**Ionisation energy, mean nearest-neighbour distance and minimum direct gap of films with (11-20) faces that contain oxygen**

The table below lists the ionisation energy, mean nearest-neighbour distance and minimum direct gap of 8 films with (11-20) faces that contain oxygen, all calculated with PBEsol in VASP 6.6.1.

| crystal | crystal structure | film | ionisation energy (eV) | mean nearest-neighbour distance (Å) | minimum direct gap (eV) |
|---|---|---|---|---|---|
| Cs2O(11-20) | R-3m | 6.2 Å | 2.4 | 2.6185 | 0.88 |
| SrCaO2(11-20) | P-6m2 | 5.1 Å | 2.5 | 2.2376 | 0.90 |
| La2SO2(11-20) | P-3m1 | 4.0 Å | 4.6 | 2.3305 | 3.05 |
| AlGaCu2O4(11-20) | P-3m1 | 4.4 Å | 4.7 | 1.8171 | 0.91 |
| Mg2ZnCdO4(11-20) | R-3m | 6.1 Å | 4.9 | 2.0368 | 0.64 |
| InAgO2(11-20) | R-3m | 6.6 Å | 5.2 | 2.0578 | 0.54 |
| ZnCdO2(11-20) | P3m1 | 5.1 Å | 5.8 | 1.9585 | 1.13 |
| Y3Al3S2O7(11-20) | – | 8 Å, S at the surface | 7.4 | 1.9910 | 3.17 |

Where the mean nearest-neighbour distance is larger, the ionisation energy tends to be lower. Compare InAgO2(11-20) with AlGaCu2O4(11-20). The mean nearest-neighbour distance is larger for InAgO2(11-20), 2.0578 Å against 1.8171 Å, and still the ionisation energy of InAgO2(11-20) is higher: 5.2 eV against 4.7 eV. Between AlGaCu2O4(11-20), at 1.8171 Å, and Cs2O(11-20), at 2.6185 Å, lie the mean nearest-neighbour distances of all the other crystals.